**Films that contain tin: mean nearest-neighbour distance, surface energy and work function**

The table lists the mean nearest-neighbour distance, surface energy and work function of 13 films that contain tin. All values were calculated with PBE in VASP.

| crystal | crystal structure | film | mean nearest-neighbour distance (Å) | surface energy (J/m²) | work function (eV) |
|---|---|---|---|---|---|
| IrSnO4(100) | Cmmm | 6.6 Å | 1.98 | 1.201 | 6.1 |
| Pd3Sn(111) | Cu3Au type | 11.7 Å | 2.83 | 1.120 | 4.7 |
| NiCu2Sn(100) | Ama2 | 4.3 Å | 2.55 | 0.973 | 4.5 |
| InNi2Sn(110) | Heusler | 4.5 Å | 2.68 | 0.644 | 4.5 |
| Ni3CuSn2(001) | Immm | 12.8 Å | 2.54 | 0.798 | 4.4 |
| InNiAuSn(11-20) | P3m1 | 6.3 Å | 2.62 | 0.804 | 4.4 |
| WSn2(0001) | P6_222 | 5.0 Å | 2.77 | 0.857 | 4.4 |
| Ag3Sn(001) | Pmmn | 10.5 Å | 2.93 | 0.549 | 4.3 |
| CuAuSn2(11-20) | P-3m1 | 6.5 Å | 2.69 | 0.707 | 4.3 |
| PtSn2(111) | fluorite | 7.6 Å | 2.81 | 0.479 | 4.2 |
| InAuSn(110) | I4mm | 11.6 Å | 2.83 | 0.281 | 4.2 |
| CuSn4(110) | Ccce | 11.4 Å | 2.70 | 0.426 | 4.1 |
| CeSn3(111) | Cu3Au type | 8.2 Å | 3.28 | 0.601 | 3.9 |

IrSnO4(100) has the largest work function in the table, at 6.1 eV. CeSn3(111) has the smallest work function, at 3.9 eV. There is a clear tendency here. Where the surface energy is higher, the work function is usually larger too. InNiAuSn(11-20) and InNi2Sn(110) are an exception. InNiAuSn(11-20) has a higher surface energy than InNi2Sn(110) (0.804 J/m² and 0.644 J/m²), but a smaller work function (4.4 eV and 4.5 eV).